For 16 crystals that contain carbon, the table lists densities of states near the Fermi level. These are calculated values, obtained with WC in GPAW. The crystal structures themselves come from an earlier relaxation with r2SCAN. I worked out the mean atomic mass from each formula, so it isn't a product of the calculations.

```
crystal              DOS within 0.2 eV of the Fermi level (states/eV per atom)  mean atomic mass (u)
Ta2W2CN3 (Imm2)                                                           0.27                 97.95
GeSiC2 (C2/m)                                                             0.24                 31.18
Zr2Hf2CN3 (P3m1)                                                          0.26                 74.18
ZrHf2CN2 (P3m1)                                                           0.28                 81.37
NbVC (P4/nmm)                                                             0.45                 51.95
Ta2WMoC4 (Pmm2)                                                           0.54                 86.22
RuMoCN (P6_3mc)                                                           0.76                 55.76
Hf2WSiC4 (P3m1)                                                           0.41                 77.12
SiC (P3m1)                                                                0.19                 20.05
Mg2Co3Cu3C2 (P-4m2)                                                       0.59                 44.01
Ti2Mo2CN (Imm2)                                                           0.82                 52.28
ZrTa3C4 (Pmmm)                                                            0.32                 85.26
TaNb3C2N2 (Pmm2)                                                          0.56                 63.96
ZrNb3C4 (Pmmm)                                                            0.36                 52.25
RuWCN (P6_3mc)                                                            0.63                 77.73
TiTaNb2C2 (P3m1)                                                          0.72                 73.11
```

The density of states near the Fermi level ranges from 0.19 states/eV per atom for SiC up to 0.82 states/eV per atom for Ti2Mo2CN. As far as this table goes, knowing the mean atomic mass of a crystal tells you little about its density of states near the Fermi level.